Lattice parameter a and density of states near the Fermi level of crystals with the cubic Laves structure that contain copper

Here are 6 crystals with the cubic Laves structure that contain copper. The columns show lattice parameter a and density of states near the Fermi level. These are calculated values. The method is PBE, and the program is GPAW. The atomic mass values are not results of the calculations. They follow from the composition in the formula.

| crystal | a (Å) | DOS within 0.2 eV of the Fermi level (states/eV per atom) | mean atomic mass (u) |
|---|---|---|---|
| Hf2Cu | 7.9520 | 0.859 | 140.18 |
| MgCu2 | 7.0582 | 0.410 | 50.47 |
| Zn2Cu | 6.9679 | 0.220 | 64.77 |
| TaCu2 | 6.9343 | 1.819 | 102.68 |
| BeCu2 | 6.6595 | 0.490 | 45.37 |
| Be2Cu | 6.0221 | 0.158 | 27.19 |

Compare the mean atomic mass with the density of states near the Fermi level. Crystals with a higher mean atomic mass mostly have a higher density of states near the Fermi level too. This is a tendency, not a rule. Zn2Cu and BeCu2 break this trend. Zn2Cu has the higher mean atomic mass of the two, 64.77 u against 45.37 u. Yet its density of states near the Fermi level is lower: 0.220 states/eV per atom against 0.490 states/eV per atom. TaCu2 has the highest density of states near the Fermi level in the table, at 1.819 states/eV per atom. Be2Cu has the lowest, at 0.158 states/eV per atom.